Computed with MACE-MPA-0 (MACE): elastic constant C11, minimum optical phonon frequency, elastic constant C12 and elastic constant C33 for 15 crystals of four elements.

| crystal | C11 (GPa) | min. optical phonon at Γ (cm⁻¹) | C12 (GPa) | C33 (GPa) |
|---|---|---|---|---|
| Tl2CdSe2O6 (R-3m) | 83 | -49.4 | 46 | 64.2 |
| MgAg2C2O6 (R-3) | 129 | 53.2 | 45 | 65.7 |
| CaMoSnO6 (P312) | 219 | 54.8 | 111 | 91.9 |
| Y6AlGaN8 (P3m1) | 149 | 39.7 | 102 | 99.2 |
| Zn5TeSe2S2 (R3m) | 87 | 32.4 | 40 | 108.2 |
| EuZn2SeC (P3m1) | 120 | 75.8 | 49 | 125.4 |
| MgCd2CuO4 (P3m1) | 125 | 34.9 | 79 | 160.5 |
| LiAuIr2O6 (R3) | 249 | 66.2 | 155 | 182.2 |
| Sr2YRuO6 (R-3) | 201 | 38.8 | 127 | 185.5 |
| CaLi2SiO4 (P3_121) | 136 | 97.8 | 39 | 196.9 |
| ScTa2AlO8 (I-4) | 361 | 49.9 | 222 | 215.1 |
| In2AgAuO4 (P-6m2) | 139 | 39.1 | 60 | 264.1 |
| ZrHf2Cr2N5 (R3m) | 390 | 78.0 | 164 | 332.6 |
| TiCo3Pt3Mo (P-4m2) | 366 | 101.5 | 193 | 345.9 |
| TaNbGa2Fe4 (R-3m) | 376 | 118.7 | 152 | 392.9 |

- Crystals with a higher elastic constant C11 mostly have a higher minimum optical phonon frequency too.
- Sr2YRuO6 breaks the pattern relative to EuZn2SeC, with a higher elastic constant C11 (201 GPa vs 120 GPa) but a lower minimum optical phonon frequency (38.8 cm⁻¹ vs 75.8 cm⁻¹).
- ScTa2AlO8 and CaLi2SiO4 also break the trend: ScTa2AlO8 has the higher elastic constant C11 (361 GPa against 136 GPa), yet its minimum optical phonon frequency is lower (49.9 cm⁻¹ against 97.8 cm⁻¹).
- TaNbGa2Fe4 has the highest minimum optical phonon frequency (118.7 cm⁻¹), Tl2CdSe2O6 the lowest (-49.4 cm⁻¹).

A negative frequency in this table stands for an imaginary one, so the structure is not stable in this form.